**Band gap on the k-point mesh and net spin moment per atom: results for crystals that contain fluorine**

Below are 8 crystals that contain fluorine with their band gap on the k-point mesh and net spin moment per atom. We computed them with r2SCAN, using VASP 6.6.1. All crystal structures had been relaxed with PBE+U before these calculations. A gap below 0.1 eV counts as zero. Mean atomic masses come from the formulas, not from the calculations.

| crystal | gap on the k-point mesh (eV) | mean atomic mass (u) | net moment per atom (μB) |
|---|---|---|---|
| CrNiAg2F7 (Imma) | 1.37 | 41.8 | 0.46 |
| MgCrHgF6 (P4_2nm) | 0.00 | 43.4 | 0.44 |
| MnAsO4F (Pnma) | 0.14 | 30.4 | 0.43 |
| CrCoAgF6 (P-31c) | 1.93 | 37.0 | 0.33 |
| Na2CrPdF7 (Imma) | 0.00 | 30.7 | 0.22 |
| Na2NiO2F (P-3m1) | 0.00 | 25.9 | 0.17 |
| NaSrNiF6 (P-31c) | 0.00 | 31.5 | 0.11 |
| MgV2F12 (I-42d) | 3.09 | 23.6 | 0.00 |

Crystals with a larger net spin moment per atom mostly have a higher mean atomic mass as well. Compare MnAsO4F and NaSrNiF6. MnAsO4F has a larger net spin moment per atom (0.43 μB, against 0.11 μB for NaSrNiF6), but a lower mean atomic mass (30.4 u, against 31.5 u). Crystals that contain chromium (4 of them) average 0.36 μB in net spin moment per atom, the rest 0.18 μB. Of all crystals here, CrNiAg2F7 has the largest net spin moment per atom (0.46 μB) and MgV2F12 the smallest net spin moment per atom (0.00 μB).